The table gives elastic constant C44 and Young's modulus of 18 crystals that contain barium. These are calculated values, obtained with SevenNet-l3i5 in SevenNet 0.13.0.

\begin{tabular}{lrrr}
\hline
crystal & structure & C44 (GPa) & Young's modulus (GPa) \\
\hline
BaMgGe & half-Heusler & 7.2 & 32.6 \\
Ba5Se4O & I4/mmm & 12.8 & 46.8 \\
BaFe2AsP & I4mm & 35.4 & 94.2 \\
BaCa2F6 & P-3m1 & 36.1 & 70.9 \\
BaCaNb2O6 & P4/mmm & 36.3 & 165.9 \\
Ba2NbBiO6 & P4/mmm & 37.6 & 142.3 \\
BaSrTa2O6 & P4/mmm & 45.4 & 183.7 \\
BaCu3Ru4O12 & Im-3 & 58.3 & 184.5 \\
BaTaO3 & cubic perovskite & 58.9 & 204.3 \\
BaNbO3 & cubic perovskite & 63.2 & 201.0 \\
BaCaHf2O6 & P4/mmm & 65.7 & 224.0 \\
Ba2TiWO6 & P4/mmm & 66.6 & 183.9 \\
Ba2HfPbO6 & P4/mmm & 69.3 & 192.3 \\
BaSrZr2O6 & Fm-3m & 73.7 & 220.2 \\
Ba3Hf2TaO9 & P4/mmm & 74.9 & 222.0 \\
BaSrHf2O6 & Fm-3m & 84.8 & 244.2 \\
Ba3Ti2TaO9 & P4/mmm & 89.9 & 211.7 \\
Ba2ZrTiO6 & P4/mmm & 90.9 & 231.3 \\
\hline
\end{tabular}

In most cases, a higher elastic constant C44 goes with a higher Young's modulus. Ba2TiWO6 and BaTaO3 go against this. Ba2TiWO6 has the higher elastic constant C44 (66.6 GPa against 58.9 GPa), yet its Young's modulus is lower: 183.9 GPa against 204.3 GPa.